### Computed band gaps across crystals that contain bismuth

Calculations with PySCF 2.15.1 at the PBE level have now been completed for 10 crystals that contain bismuth, and the table gives their band gaps. The column of mean atomic masses follows from each formula and needs no calculation.

| crystal | mean atomic mass (u) | band gap (eV) |
|---|---|---|
| PbBi (C2/m) | 208 | 0.0 |
| SnPbBi2 (P3m1) | 186 | 0.0 |
| BiSb (R3m) | 165 | 0.0 |
| GaBi (CsCl type) | 139 | 0.0 |
| GaBi (R-3m) | 139 | 0.0 |
| Ba2TaBiO6 (Pmm2) | 76 | 1.9 |
| Ba2TaBiO6 (Fm-3m) | 76 | 2.8 |
| Cs4NbBiCl12 (R-3m) | 70 | 0.6 |
| ScBiO3 (P3m1) | 60 | 1.2 |
| LiBiO3 (C2/c) | 53 | 0.9 |

For the rest of the table the mean band gap is 0.1 eV, whereas the 4 crystals that contain oxygen average 1.7 eV. Looking across the table, band gap tends to fall as mean atomic mass rises, although the trend is not strict. For Ba2TaBiO6 (Fm-3m) and LiBiO3, things go the other way: Ba2TaBiO6 (Fm-3m) leads in mean atomic mass with 76 u against 53 u, but its band gap is larger, at 2.8 eV compared with 0.9 eV.

Calculations with PBE tend to give band gaps below the measured ones.